Below are the volume per atom, Debye temperature and effective electron mass for 13 crystals of space group Pm-3m. I computed every value with PBEsol in Quantum ESPRESSO 7.5.

| crystal | volume per atom (Å³) | elastic Debye temperature (K) | electron mass (mₑ) |
|---|---|---|---|
| Na3LiH4 | 12.52 | 587.92 | 0.6 |
| Ca4SeO3 | 17.06 | 520.64 | 0.5 |
| Ca3SbN | 22.16 | 435.05 | 0.1 |
| K4ClF3 | 22.33 | 295.01 | 0.5 |
| NaLi3Br4 | 21.62 | 257.57 | 0.3 |
| CdPb3F8 | 15.93 | 240.43 | 1.5 |
| Sr4Te3S | 33.91 | 230.84 | 0.3 |
| Na4IBr3 | 28.01 | 196.26 | 0.3 |
| Na4HI3 | 30.40 | 182.18 | 0.4 |
| SrPb3Te4 | 34.08 | 180.01 | 0.1 |
| RbAg3Cl4 | 23.44 | 171.38 | 0.3 |
| LiAg3Br4 | 22.53 | 167.43 | 0.2 |
| Rb4Br3Cl | 38.88 | 145.37 | 0.4 |

The Debye temperature of Na3LiH4, 587.92 K, is the highest Debye temperature here, while that of Rb4Br3Cl, 145.37 K, is the lowest Debye temperature. I see a tendency for the volume per atom to be smaller where the Debye temperature is higher. One exception is Sr4Te3S: its Debye temperature is higher than that of LiAg3Br4 (230.84 K against 167.43 K), yet its volume per atom is larger (33.91 Å³ against 22.53 Å³).